## Entropy at 298 K, maximum zone-centre phonon frequency without LO shift and linear thermal expansion coefficient at 300 K of crystals that contain gallium

This section treats 11 crystals that contain gallium. The table gives their entropy at 298 K, maximum zone-centre phonon frequency without LO shift and linear thermal expansion coefficient at 300 K, each computed with PET-OMAD-S in UPET.

| crystal | structure | entropy at 298 K (J/(K·mol of atoms)) | max. phonon at Γ, no LO shift (cm⁻¹) | linear thermal expansion at 300 K (×10⁻⁶/K) |
|---|---|---|---|---|
| GaBAs2 | R3m | 25.4 | 627.34 | 6.11 |
| Ga2InSb3 | I-4m2 | 41.3 | 206.17 | 6.27 |
| Ga3AsP2 | I-4m2 | 29.2 | 353.64 | 5.41 |
| AlGa2N3 | P3m1 | 14.7 | 736.07 | 3.68 |
| Al2GaP3 | I-4m2 | 23.4 | 441.55 | 3.47 |
| LiGa | Fd-3m | 29.6 | 355.46 | 30.74 |
| LiGaSe2 | I-42d | 33.1 | 352.32 | 10.36 |
| AlGaO3 | R3c | 13.8 | 691.29 | 6.63 |
| Ga2SbP | I-42d | 32.9 | 348.82 | 5.74 |
| GaPt | P2_13 | 39.1 | 223.04 | 12.88 |
| Ga2HgS4 | I-4 | 32.5 | 354.56 | 7.41 |

Ga2InSb3 shows the highest entropy at 298 K in the table (41.3 J/(K·mol of atoms)), while AlGaO3 shows the lowest (13.8 J/(K·mol of atoms)). A higher maximum zone-centre phonon frequency without LO shift tends to go with a lower entropy at 298 K in this table. One exception concerns GaBAs2 and Al2GaP3: GaBAs2 has the higher maximum zone-centre phonon frequency without LO shift, 627.34 cm⁻¹ compared with 441.55 cm⁻¹, but its entropy at 298 K, 25.4 J/(K·mol of atoms), is higher than the 23.4 J/(K·mol of atoms) of Al2GaP3. If we separate the 3 crystals that contain aluminium from the rest, their mean entropy at 298 K is 17.3 J/(K·mol of atoms), against 32.9 J/(K·mol of atoms) for the remainder.